**The densities of states near the Fermi level of crystals that contain platinum**

Using SIESTA 5.4.2 with vdW-DF-C09, the densities of states near the Fermi level were computed for 17 crystals that contain platinum. The table below summarises the results. The structures used here had previously been relaxed with PBEsol. No calculation was needed for the mean atomic mass, which was derived from the formula of each crystal.

| crystal | structure | mean atomic mass (u) | DOS within 0.2 eV of the Fermi level (states/eV per atom) |
|---|---|---|---|
| PtSi | P2_13 | 112 | 0.223 |
| PdPtSiGe | Pmc2_1 | 101 | 0.240 |
| NiPtSiGe | Pmc2_1 | 89 | 0.254 |
| CoNiPt2Si4 | Pm | 78 | 0.259 |
| Ti2PtIrSi4 | Pm | 74 | 0.443 |
| NiPtGe | Pmmn | 109 | 0.515 |
| Fe4Ni3Pt | C2/m | 74 | 0.611 |
| TiAl2Pt | Pmc2_1 | 74 | 0.740 |
| CuPtMo6 | Pm-3 | 104 | 0.839 |
| AgPtMo6 | Pm-3 | 110 | 0.874 |
| CoPt | WC type | 127 | 0.998 |
| FeCo3Ni3Pt | P-4m2 | 75 | 1.044 |
| PtRhMo6 | Pm-3 | 109 | 1.176 |
| PtIrMo6 | Pm-3 | 120 | 1.205 |
| MnNi5Pt2 | Cmmm | 92 | 1.423 |
| MnNi6Pt | P4/mmm | 75 | 1.581 |
| Pd2Pt3 | C2/m | 160 | 1.779 |

- No crystal in the table exceeded Pd2Pt3 in density of states near the Fermi level (1.779 states/eV per atom), and none fell below PtSi (0.223 states/eV per atom).
- The mean atomic mass and the density of states near the Fermi level did not appear to be related in any clear way for these crystals.
- The 5 crystals that contain silicon had a mean density of states near the Fermi level of 0.284 states/eV per atom, compared with 1.065 states/eV per atom for the others.